**Results for films that contain bismuth: electron affinity and minimum direct gap**

The following table gives the electron affinity and minimum direct gap of 7 films that contain bismuth, as calculated in SIESTA with optB88-vdW. The crystal structures had been relaxed with PBEsol before these calculations were run.

```
crystal          crystal structure   film  electron affinity (eV)  minimum direct gap (eV)
AlBiO3(11-20)                  R3c  5.4 Å                    2.17                     2.43
SrZrBi2(11-20)                R-3m  4.3 Å                    3.26                     0.79
TlBiTeSe(11-20)                R3m  4.4 Å                    3.61                     1.34
Bi3SbTe5Se(010)                 Cm  8.6 Å                    4.26                     0.74
Bi2SeO2(101)                I4/mmm  3.7 Å                    3.52                     1.90
InBiS3(010)                 P2_1/m  7.7 Å                    3.99                     1.89
LiBiTeSe(100)               Pmn2_1  6.7 Å                    4.46                     0.75
```

The electron affinity ranges from 2.17 eV for AlBiO3(11-20) to 4.46 eV for LiBiTeSe(100). In most cases, a larger electron affinity goes together with a smaller minimum direct gap.

One exception: InBiS3(010) has a larger electron affinity than SrZrBi2(11-20) (3.99 eV against 3.26 eV), while the minimum direct gap of InBiS3(010) is larger (1.89 eV against 0.79 eV). Of the crystals in the table, 3 contain tellurium. Their mean electron affinity is 4.11 eV, while the remaining crystals average 3.23 eV.